### Calculated change in volume per atom, maximum gap near the Fermi level and distance to the site's neighbours of point defects in crystals that contain oxygen

Calculated values of the change in volume per atom, maximum gap near the Fermi level and distance to the site's neighbours for 10 point defects in crystals that contain oxygen are summarized below. The calculations used PBE as implemented in VASP.

```
crystal    crystal structure                                                               defect  change in volume (%)  max. gap near the Fermi level (eV)  mean distance to neighbours (Å)
Ag2O                P4_2/nnm   H-doped, −1.6% biaxial strain in the (001) plane, cell of 24 atoms                  -3.0                               0.561                             1.82
BaTiO3                  Amm2                                                             16.7% Ni                  -1.5                               1.396                             1.92
HfSnO4                  Cmmm  Al-doped, +1.6% biaxial strain in the (100) plane, cell of 24 atoms                  -1.3                               2.150                             2.02
ZnO              zinc blende                                            N-doped, cell of 32 atoms                  -0.2                               0.535                             1.95
Sr2ZrHfO6               I4/m                                            F-doped, cell of 30 atoms                   1.0                               3.960                             2.24
ScNbO4                Pmc2_1                                           Zr-doped, cell of 24 atoms                   2.1                               2.999                             2.18
LiAlO2              P4_12_12                                           Na-doped, cell of 32 atoms                   2.8                               4.453                             2.22
LaSc2AlO6                 R3                                           Sn-doped, cell of 40 atoms                   3.0                               2.220                             2.27
HfTiO4              P2_12_12                                           Bi-doped, cell of 24 atoms                   4.8                               1.618                             2.23
AlInCu2O4               C2/m                                           Hg-doped, cell of 32 atoms                   5.1                               0.721                             2.41
```

Of all entries, Hg-doped AlInCu2O4 shows the largest distance to the site's neighbours and H-doped Ag2O the smallest, at 2.41 Å and 1.82 Å respectively. In general, the distance to the site's neighbours is larger where the change in volume per atom is larger, with some exceptions. Compared with F-doped Sr2ZrHfO6, Na-doped LiAlO2 has a larger change in volume per atom (2.8 % versus 1.0 %) but a distance to the site's neighbours that is smaller (2.22 Å versus 2.24 Å), contrary to the general tendency. The 3 crystals that contain aluminium have a mean distance to the site's neighbours of 2.30 Å, the others one of 2.05 Å.